Minimum direct gaps, calculated for crystals that contain cadmium

The table lists the minimum direct gaps of 6 crystals that contain cadmium, calculated with RPBE+D3 in VASP. The geometries used were relaxed with PBE in advance. The mean atomic mass is fixed by the formula and does not depend on the calculations.

```json
[
  {"crystal": "BaCd2As2 (P-3m1)", "mean atomic mass (u)": 102, "minimum direct gap (eV)": 0.3},
  {"crystal": "CdS (zinc blende)", "mean atomic mass (u)": 72, "minimum direct gap (eV)": 1.2},
  {"crystal": "Cd5Se2S3 (Cm)", "mean atomic mass (u)": 82, "minimum direct gap (eV)": 0.9},
  {"crystal": "CdTe (wurtzite)", "mean atomic mass (u)": 120, "minimum direct gap (eV)": 0.8},
  {"crystal": "Mg2CdO3 (Immm)", "mean atomic mass (u)": 35, "minimum direct gap (eV)": 2.4},
  {"crystal": "BaCd2P2 (P-3m1)", "mean atomic mass (u)": 85, "minimum direct gap (eV)": 0.9}
]
```

Values of minimum direct gap range from 0.3 eV for BaCd2As2 to 2.4 eV for Mg2CdO3. As a tendency, a larger minimum direct gap goes with a lower mean atomic mass. Compare CdTe with BaCd2As2: the minimum direct gap is 0.8 eV against 0.3 eV, so larger for CdTe, while the mean atomic mass of CdTe is higher, 120 u against 102 u.